For 12 crystals of space group R3c, the lattice parameter c and formation energy given here were obtained from calculations with HSE06, performed in the unnamed code.

```json
[
  {"crystal": "LiTaO3", "c (Å)": 13.7842, "formation energy (eV/atom)": -2.8032},
  {"crystal": "LiNbO3", "c (Å)": 13.8445, "formation energy (eV/atom)": -2.6588},
  {"crystal": "LiTaSe3", "c (Å)": 17.5838, "formation energy (eV/atom)": -0.8776},
  {"crystal": "NaTaO3", "c (Å)": 13.6253, "formation energy (eV/atom)": -2.7353},
  {"crystal": "ZnSnO3", "c (Å)": 14.0269, "formation energy (eV/atom)": -1.5849},
  {"crystal": "ScCrO3", "c (Å)": 13.6928, "formation energy (eV/atom)": -3.0255},
  {"crystal": "LiNbSe3", "c (Å)": 17.7138, "formation energy (eV/atom)": -0.8624},
  {"crystal": "YInO3", "c (Å)": 14.7906, "formation energy (eV/atom)": -2.6391},
  {"crystal": "TiZnO3", "c (Å)": 13.7286, "formation energy (eV/atom)": -2.5096},
  {"crystal": "GdGaO3", "c (Å)": 13.1832, "formation energy (eV/atom)": -2.7319},
  {"crystal": "MgTiO3", "c (Å)": 13.6988, "formation energy (eV/atom)": -3.0787},
  {"crystal": "InBiO3", "c (Å)": 14.7603, "formation energy (eV/atom)": -1.3319}
]
```

In general, the formation energy tends to be higher where the lattice parameter c is larger. One deviation concerns MgTiO3 and GdGaO3. The lattice parameter c is larger for MgTiO3, at 13.6988 Å against 13.1832 Å, but the formation energy of MgTiO3, -3.0787 eV/atom, is lower than that of GdGaO3, -2.7319 eV/atom. A further exception is found for LiNbO3 and TiZnO3: LiNbO3 has the larger lattice parameter c of the two (13.8445 Å against 13.7286 Å), yet its formation energy of -2.6588 eV/atom is lower than that of TiZnO3 (-2.5096 eV/atom). YInO3 and InBiO3 have nearly the same lattice parameter c, 14.7906 Å and 14.7603 Å, yet their formation energies differ clearly, at -2.6391 eV/atom and -1.3319 eV/atom.